## Crystals that contain iron: formation energy, mean nearest-neighbour distance and maximum atomic spin moment

For 10 crystals that contain iron, the table gives the formation energy, mean nearest-neighbour distance and maximum atomic spin moment as calculated with PBEsol in VASP.

| crystal | formation energy (eV/atom) | mean nearest-neighbour distance (Å) | max. spin moment of an atom (μB) |
|---|---|---|---|
| TiVMnFeO6 (R3) | −2.1768 | 1.911 | 4.07 |
| CrFeI4 (Cmmm) | −0.3150 | 2.744 | 3.41 |
| CaFeClO2 (C2/m) | −1.9984 | 2.170 | 3.27 |
| MnFeNi6 (P4/mmm) | −0.0894 | 2.461 | 3.23 |
| FeNi6Sn (P4/mmm) | −0.1380 | 2.483 | 2.84 |
| FeAu (R-3m) | 0.2563 | 2.721 | 2.79 |
| Ca2FeCuO4 (P4/mmm) | −1.9746 | 2.037 | 2.57 |
| Sr2FeCuO6 (Fm-3m) | −1.7924 | 2.037 | 2.38 |
| AlFe6Si (R-3m) | −0.2981 | 2.392 | 2.37 |
| Fe2PbS3 (Cmcm) | −0.4193 | 2.303 | 0.78 |

For formation energy, the values run between −2.1768 eV/atom for TiVMnFeO6 and 0.2563 eV/atom for FeAu. Crystals with a higher formation energy mostly have a larger mean nearest-neighbour distance as well. Compare MnFeNi6 with CrFeI4: MnFeNi6 has the higher formation energy, −0.0894 eV/atom against −0.3150 eV/atom, while its mean nearest-neighbour distance of 2.461 Å is smaller than the 2.744 Å of CrFeI4. A mean formation energy of −1.9855 eV/atom holds for the 4 crystals that contain oxygen, against −0.1673 eV/atom for the remaining ones.